Computed density, Fermi velocity and density of states near the Fermi level, crystals of space group P4/mmm

Below are density, Fermi velocity and density of states near the Fermi level for 14 crystals of space group P4/mmm. All values come from r2SCAN+rVV10 calculations run in VASP.

```
crystal  density (g/cm³)  mean Fermi velocity (×10⁵ m/s)  DOS within 0.2 eV of the Fermi level (states/eV per atom)
RuW                 16.1                            6.31                                                       0.92
NaInO                5.3                            6.77                                                       0.19
HfTaSi2              9.7                            5.42                                                       0.47
MnGa                 7.7                            5.49                                                       0.46
SrCuO2               5.8                            6.93                                                       0.17
TiTaRu2             11.9                            3.37                                                       0.72
TaNbRu2             12.5                            4.08                                                       0.82
HgCdTe2              8.5                            6.52                                                       0.44
CuAu                15.0                           11.70                                                       0.29
HfNbC2              10.4                            7.59                                                       0.28
TiTaSi2              7.1                            4.59                                                       0.54
ZrTaSi2              7.6                            5.04                                                       0.48
TaRu                14.9                            5.15                                                       0.92
NbAu3               16.4                            6.40                                                       0.53
```

In general, the Fermi velocity decreases as the density of states near the Fermi level increases, though not in every case. Compare RuW and ZrTaSi2. With 0.92 states/eV per atom, the density of states near the Fermi level of RuW is higher than the 0.48 states/eV per atom of ZrTaSi2, yet its Fermi velocity, 6.31 ×10⁵ m/s, is higher than 5.04 ×10⁵ m/s. A mean density of states near the Fermi level of 0.84 states/eV per atom holds for the 4 crystals that contain ruthenium. The rest average 0.39 states/eV per atom.